Films with (10-10) faces: surface energy, density of states near the Fermi level and work function

Each row of the table is one of 8 films with (10-10) faces. The columns give the surface energy, density of states near the Fermi level and work function from r2SCAN calculations. The unnamed code was used for all of them.

| crystal | crystal structure | film | surface energy (J/m²) | DOS within 0.2 eV of the Fermi level (states/eV per atom) | work function (eV) |
|---|---|---|---|---|---|
| Ba2Sr7(10-10) | P-3m1 | 11.6 Å | 0.4 | 1.67 | 2.41 |
| NbS(10-10) | NiAs type | 16.9 Å | 0.8 | 0.61 | 4.06 |
| Y(10-10) | hcp | 9.3 Å | 1.0 | 1.80 | 3.37 |
| CaGa2(10-10) | P6_3/mmc | 15.3 Å | 1.5 | 0.44 | 4.63 |
| Ti3Sn(10-10) | P6_3/mmc | 5.1 Å | 1.6 | 1.75 | 4.46 |
| CoNiSi4(10-10) | R-3m | 5.4 Å | 2.0 | 0.40 | 4.88 |
| Cr2N(10-10) | P-31m | 16.3 Å | 2.6 | 0.90 | 4.31 |
| ScOs2(10-10) | P6_3/mmc | 13.4 Å | 2.6 | 1.04 | 3.63 |

The work function is largest for CoNiSi4(10-10) (4.88 eV). It is smallest for Ba2Sr7(10-10) (2.41 eV). Crystals with a larger work function mostly have a lower density of states near the Fermi level. This is a tendency, not a strict rule. Compare Ti3Sn(10-10) with NbS(10-10). The work function of Ti3Sn(10-10) is larger, 4.46 eV against 4.06 eV. But the density of states near the Fermi level of Ti3Sn(10-10) is higher, 1.75 states/eV per atom against 0.61 states/eV per atom.